Bulk modulus and shear modulus of crystals that contain tin

Each of the 7 crystals that contain tin in the table was calculated with PET-OMat-S in UPET, and the table gives the resulting bulk modulus and shear modulus.

| crystal | structure | bulk modulus (GPa) | shear modulus (GPa) |
|---|---|---|---|
| Na2LiSn | P6_3/mmc | 20.12 | 8.3 |
| SnPb3Se4 | Cmmm | 43.89 | 22.7 |
| GeSnPbC | P3m1 | 52.91 | 10.8 |
| Si2Ge3Sn | Cc | 60.74 | 42.0 |
| Si4Ge3Sn | Fmm2 | 66.70 | 44.9 |
| ThCoSn | P-62m | 108.27 | 48.3 |
| Si3Ge4SnC8 | Fmm2 | 171.29 | 144.2 |

In most pairs of crystals, the one with the higher bulk modulus also has the higher shear modulus. A departure from this pattern is seen for GeSnPbC and SnPb3Se4. Their bulk moduli are 52.91 GPa and 43.89 GPa, so GeSnPbC has the higher bulk modulus, but the shear moduli are 10.8 GPa and 22.7 GPa, so the shear modulus of GeSnPbC is lower. In bulk modulus, the table spans from Na2LiSn, at 20.12 GPa, up to Si3Ge4SnC8, at 171.29 GPa. Of the crystals in the table, 3 contain silicon. Their mean bulk modulus is 99.58 GPa, against 56.30 GPa for the others.